# Computed mean nearest-neighbour distances of crystals that contain germanium

We run MACE with MACE-MPA-0 on 14 crystals that contain germanium and report their calculated mean nearest-neighbour distances in the table. The formula alone fixes the mean atomic mass, so the calculations do not affect it.

| crystal | structure | mean atomic mass (u) | mean nearest-neighbour distance (Å) |
|---|---|---|---|
| SiGeO4 | P1 | 27.45 | 1.673 |
| Si5Ge5Sn2 | P3m1 | 61.75 | 2.454 |
| Sr4GeTe4Se | R3m | 101.25 | 3.219 |
| CaGe2 | CdI2 type | 61.78 | 2.722 |
| NbIrGe | Pnma | 119.25 | 2.543 |
| GeO2 | C2/c | 34.88 | 1.751 |
| SiGe2Sn | R-3m | 73.01 | 2.501 |
| Si3Ge | C2 | 39.22 | 2.370 |
| ZrTi9Ge6 | Amm2 | 59.86 | 2.611 |
| Pt3RuSi3Ge | R3 | 105.40 | 2.510 |
| Si4GePbN8 | Pm | 36.02 | 1.785 |
| Zn3FeNi3Ge | P4mm | 62.59 | 2.520 |
| TiZn2GeO6 | R3 | 34.73 | 1.923 |
| SiGe2C | Cm | 46.34 | 2.071 |

Of all entries, Sr4GeTe4Se has the largest mean nearest-neighbour distance, at 3.219 Å, and SiGeO4 has the smallest, at 1.673 Å. Where the mean atomic mass is higher, the mean nearest-neighbour distance is usually larger too. An exception is SiGe2Sn, whose mean atomic mass of 73.01 u is higher than that of ZrTi9Ge6 (59.86 u), while its mean nearest-neighbour distance, 2.501 Å, is smaller than that of ZrTi9Ge6, 2.611 Å.